## Calculated density of states near the Fermi level and defect formation energy for point defects in crystals that contain niobium

The numbers below are calculated, not measured. They give density of states near the Fermi level and defect formation energy for 8 point defects in crystals that contain niobium, from PBE runs in VASP.

```
crystal,crystal structure,defect,DOS within 0.4 eV of the Fermi level (states/eV per atom),defect formation energy (eV)
TaNbVN3,Amm2,"V-on-Ta antisite, cell of 30 atoms",0.2,0.016
NbN,NiAs type,"H interstitial, cell of 37 atoms",0.2,1.243
NbSnS2,P6_3/mmc,"Nb vacancy, cell of 31 atoms",0.5,5.062
Ta2NbN3,Pmc2_1,"Nb-on-Ta antisite (3-fold site), cell of 24 atoms",0.1,-0.031
Ta2NbSi6,C222,"Nb vacancy, cell of 35 atoms",0.3,3.742
NbWS4,–,"W-on-Nb antisite, sheet, cell of 36 atoms",0.4,0.674
Nb2CN,Imm2,"C interstitial, cell of 33 atoms",0.3,1.544
TaNb2Ru9,P4/mmm,"Nb vacancy, cell of 23 atoms",1.2,4.181
```

Crystals with a higher density of states near the Fermi level mostly have a higher defect formation energy as well. It's a tendency, not a rule. The Nb vacancy in Ta2NbSi6 and the W-on-Nb antisite in NbWS4 are a counterexample. With 0.4 states/eV per atom against 0.3 states/eV per atom, the W-on-Nb antisite in NbWS4 has the higher density of states near the Fermi level. But its defect formation energy is lower: 0.674 eV, against 3.742 eV for the Nb vacancy in Ta2NbSi6. Of these crystals, 4 contain nitrogen. Their mean density of states near the Fermi level is 0.2 states/eV per atom, against 0.6 states/eV per atom for the rest. All defects here are neutral, and the energies refer to exchange of atoms with the pure elements.